Computed mean nearest-neighbour distance and minimum optical phonon frequency for a set of crystals that contain niobium

The table below collects the calculated mean nearest-neighbour distance and minimum optical phonon frequency of 10 crystals that contain niobium, obtained with r2SCAN in VASP. The mean atomic mass in the table is not a result of the calculations but follows from the formula.

```
crystal             mean nearest-neighbour distance (Å)  mean atomic mass (u)  min. optical phonon at Γ (cm⁻¹)
TaNbBi2 (Imm2)                                   2.8749                 173.0                               81
NbCd2SbAs4 (Pmm2)                                2.5658                  92.4                               34
NbN (NiAs type)                                  2.2279                  53.5                              175
Sr2TiNbO6 (P4/mmm)                               2.1350                  41.2                              -63
NbAl3 (Cmmm)                                     2.7267                  43.5                               48
Nb2CN (P4/mmm)                                   2.2200                  53.0                              144
TaNbP2 (Imm2)                                    2.5309                  84.0                              159
NbSi (Cmmm)                                      2.5899                  60.5                              -74
NbSe (NiAs type)                                 2.6411                  85.9                              131
TiNbRu2 (P4/mmm)                                 2.6724                  85.7                              143
```

- Judging from this table, the minimum optical phonon frequency says little about the mean nearest-neighbour distance.
- Similar in minimum optical phonon frequency (144 cm⁻¹ and 143 cm⁻¹), the crystals Nb2CN and TiNbRu2 nonetheless differ markedly in mean nearest-neighbour distance, at 2.2200 Å and 2.6724 Å.
- Across the table, the minimum optical phonon frequency is highest for NbN (175 cm⁻¹) and lowest for NbSi (-74 cm⁻¹).

Where the table lists a negative phonon frequency, the frequency is in fact imaginary, which shows that the structure cannot be stable in this form.